**Table of density and formation energy for crystals that contain chromium**

The density and formation energy given here for 11 crystals that contain chromium came from SevenNet-l3i5 calculations run in SevenNet.

```
crystal        structure  density (g/cm³)  formation energy (eV/atom)
CrPb2             P6_222            9.943                       0.468
CrAlWN3              R32            9.100                      -0.487
HfCr3N4            Pm-3m            8.274                      -0.735
Cr3Mo4N7            C2/m            7.958                      -0.299
Cr2GaCo          Heusler            7.799                       0.090
TiCrCo2Sb2           R3m            7.579                      -0.318
Mn2CrGaN          P4/mmm            7.521                      -0.364
CrMoCN              P3m1            7.455                      -0.154
MnCrAs2           Pmc2_1            7.278                      -0.268
MnCrTe2           P4/mmm            6.366                      -0.057
Mg4Cr4P4BrCl3       Imm2            2.702                      -0.453
```

The density ranged from 2.702 g/cm³ for Mg4Cr4P4BrCl3 to 9.943 g/cm³ for CrPb2. Knowing the density of a crystal here gave no clear indication of its formation energy.